## Calculated formation energy and shear modulus for crystals that contain indium

Formation energy and shear modulus of 18 crystals that contain indium, from PET-MAD-S 1.6 calculations in UPET.

```
crystal         structure  formation energy (eV/atom)  shear modulus (GPa)
Sc2In2P3F3             C2                       -1.90                 19.3
Sc6GaInN8            Fmm2                       -1.62                 70.7
Cs2LiInI6          P4/mmm                       -1.36                  8.6
Zr3HfIn4N8           I4mm                       -0.89                121.3
YInPd        half-Heusler                       -0.76                 17.3
Al3Ga2InPN5            Cm                       -0.75                 86.2
Lu6ZnInC2          P4/mmm                       -0.60                 69.0
Al3InAs4            P-43m                       -0.54                 35.2
Zn2Ga3InTe8            C2                       -0.50                 20.8
GaIn3Sb2As2            Cm                       -0.30                 24.6
Al5In2Sb6As            Cm                       -0.28                 26.1
Al3Ga2InSb6            Cm                       -0.24                 25.6
Al5In3Sb8            P3m1                       -0.23                 24.5
AlIn5AsPN4             Cm                       -0.22                 43.6
Na8Li3InPb4         P-6m2                       -0.22                  6.7
Ga3In2BSb6           P3m1                       -0.02                 26.5
InCuAgSn               Pm                        0.06                 12.1
InTlN2               P3m1                        0.36                 43.6
```

Shear modulus and formation energy show no clear relation in this table. InTlN2 has the highest formation energy (0.36 eV/atom), and Sc2In2P3F3 has the lowest formation energy (-1.90 eV/atom).